Single layers: ionisation energy, electron affinity and minimum direct gap

For 7 single layers, the table gives the ionisation energy, electron affinity and minimum direct gap as calculated with PBE using GPAW. The crystal structures were relaxed with PBEsol beforehand.

| crystal | ionisation energy (eV) | electron affinity (eV) | minimum direct gap (eV) |
|---|---|---|---|
| LiBiCl4 | 7.160 | 4.269 | 3.151 |
| KBiCl4 | 7.373 | 4.670 | 2.869 |
| MgHgCl4 | 7.547 | 4.569 | 2.991 |
| GaInS2 | 6.211 | 4.077 | 2.208 |
| MgSc2Se4 | 5.665 | 4.200 | 1.842 |
| NaBiCl4 | 7.518 | 4.671 | 3.052 |
| SnO | 5.258 | 2.167 | 3.291 |

In most cases, a crystal with a higher ionisation energy also has a larger electron affinity. MgHgCl4 has a higher ionisation energy than KBiCl4 (7.547 eV against 7.373 eV). Its electron affinity, at 4.569 eV, is nevertheless smaller than the 4.670 eV of KBiCl4.

At 4.671 eV, the electron affinity of NaBiCl4 is the largest in the table. That of SnO, at 2.167 eV, is the smallest. Averaged over the 4 crystals that contain chlorine, the electron affinity is 4.545 eV, against 3.481 eV for the rest.